The table below lists the elastic constant C33, band gap and elastic constant C12 of 7 crystals that contain aluminium, calculated at the rev-vdW-DF2 level with VASP.

| crystal | structure | C33 (GPa) | band gap (eV) | C12 (GPa) |
|---|---|---|---|---|
| AlP | P-6m2 | 21.8 | 0.0 | 147 |
| AlAuS2 | P4/mmm | 203.7 | 0.0 | 84 |
| Al2CdSnO6 | P-3m1 | 63.0 | 0.0 | 112 |
| AlSnPS | P3m1 | 29.4 | 0.7 | 26 |
| AlSiSe | R-3m | 45.4 | 1.1 | 31 |
| Al2SeS | R3m | 36.2 | 1.3 | 27 |
| KNaAl2Te4 | I422 | 69.7 | 1.4 | 19 |

The elastic constant C12 tends to decrease as the band gap increases, so that crystals whose band gap is larger mostly show a lower elastic constant C12. Not all pairs follow the trend. For AlSiSe, the band gap is larger than for AlSnPS (1.1 eV against 0.7 eV), while the elastic constant C12 of AlSiSe (31 GPa) is higher than that of AlSnPS (26 GPa). Of all entries, AlP shows the highest elastic constant C12, 147 GPa, and KNaAl2Te4 the lowest, 19 GPa.